# Computed Debye temperature and formation energy for crystals that contain niobium

Below are 9 crystals that contain niobium. The columns give their Debye temperature and formation energy. These values come from PBEsol calculations in the unnamed plane-wave code.

| crystal | elastic Debye temperature (K) | formation energy (eV/atom) |
|---|---|---|
| Nb2W2C3 (I4/mmm) | 557.7 | -0.25 |
| NbAl5Ni2 (I4/mmm) | 579.4 | -0.53 |
| NbRh3 (Cu3Au type) | 511.7 | -0.55 |
| NbAl2Ru3 (P4/mmm) | 495.2 | -0.59 |
| TaNbN2 (Pbcm) | 647.0 | -1.29 |
| SrNb2PbO6 (Fm-3m) | 404.3 | -2.49 |
| Ca3NbO4 (Pm-3m) | 627.4 | -2.55 |
| ScNbO4 (P2_1) | 636.5 | -3.14 |
| YNbO4 (P2_1) | 538.4 | -3.17 |

The formation energy does not follow the Debye temperature in any clear way here. Among the crystals here, 4 contain oxygen. For these, the formation energy averages -2.84 eV/atom. For all others it averages -0.64 eV/atom.